Table of maximum gap near the Fermi level and outward shift of the neighbours for selenium vacancies

Each of the 14 selenium vacancies in the table was calculated with PBE+D3(BJ) in GPAW 26.7.0, and the columns give the maximum gap near the Fermi level and outward shift of the neighbours that came out.

| crystal | crystal structure | defect | max. gap near the Fermi level (eV) | mean outward shift of neighbours (Å) |
|---|---|---|---|---|
| Ga3Se2S | Cm | Se vacancy (site 3 of 4), cell of 35 atoms | 0.436 | -0.29 |
| InSe | P-6m2 | Se vacancy (site 1 of 2), cell of 31 atoms | 0.366 | -0.28 |
| GaIn3Se4 | P3m1 | Se vacancy (site 2 of 4), cell of 31 atoms | 0.385 | -0.28 |
| GaInSeS | P-6m2 | Se vacancy, cell of 31 atoms | 0.647 | -0.27 |
| Al4SeS3 | P3m1 | Se vacancy, cell of 31 atoms | 0.902 | -0.26 |
| GaSe | P6_3/mmc | Se vacancy, cell of 31 atoms | 0.348 | -0.21 |
| Ga3InSe4 | P3m1 | Se vacancy (site 2 of 4), cell of 31 atoms | 0.367 | -0.17 |
| WMoTeSe3 | P3m1 | Se vacancy (site 3 of 3), cell of 23 atoms | 0.437 | -0.07 |
| W4Se3S5 | Cm | Se vacancy (site 2 of 3), cell of 23 atoms | 0.479 | -0.07 |
| W2SeS3 | P3m1 | Se vacancy, cell of 23 atoms | 0.437 | -0.06 |
| WMoSe4 | P-6m2 | Se vacancy (next to 3 Mo), −1.6% biaxial strain in the (0001) plane, cell of 23 atoms | 0.308 | -0.05 |
| Mo2SeS3 | P3m1 | Se vacancy, cell of 23 atoms | 0.215 | -0.04 |
| WMoSeS3 | P3m1 | Se vacancy, cell of 23 atoms | 0.460 | -0.04 |
| HfSe2 | CdI2 type | Se vacancy, +0.8% biaxial strain in the (0001) plane, cell of 26 atoms | 0.746 | 0.32 |

Among these crystals, the Se vacancy in Mo2SeS3 has the smallest maximum gap near the Fermi level, 0.215 eV, while the Se vacancy in Al4SeS3 has the largest maximum gap near the Fermi level, 0.902 eV. The outward shift of the neighbours does not follow the maximum gap near the Fermi level in any clear way across these crystals.